Crystals that contain sulfur: calculated formation energy and density

Calculated values of the formation energy and density for 11 crystals that contain sulfur are summarized below. The calculations used PBEsol as implemented in GPAW.

```
crystal             formation energy (eV/atom)  density (g/cm³)
MgTiS3 (Cm)                             -1.290             2.90
MgZn2S3 (I-4m2)                         -1.016             3.43
Sc2CS (P3m1)                            -0.889             2.87
Al2GaInSe2S4 (Pm)                       -0.734             3.64
Zn2CdTeS2 (P3m1)                        -0.560             5.09
SnPb5S6 (C2/m)                          -0.537             7.39
Cd3SeS2 (P2/m)                          -0.517             6.50
GaInSeS (P2_1)                          -0.517             5.50
Sn4Pb2Se3S3 (P2/m)                      -0.467             6.61
Sn4SeS3 (Pmmm)                          -0.451             5.56
SnPbTeS (Cm)                            -0.397             7.16
```

A higher density is mostly accompanied by a higher formation energy in this set, though not in every case. SnPb5S6 runs against this trend. Its density is higher than that of Sn4SeS3 (7.39 g/cm³ against 5.56 g/cm³), yet its formation energy is lower (-0.537 eV/atom against -0.451 eV/atom). The density hardly distinguishes MgTiS3 from Sc2CS, with 2.90 g/cm³ and 2.87 g/cm³. Their formation energies, however, are -1.290 eV/atom and -0.889 eV/atom. The 3 crystals that contain lead have a mean density of 7.05 g/cm³, the others one of 4.44 g/cm³.

Calculations of this kind do not show whether all of these crystals can be made, and some of them exist only on paper.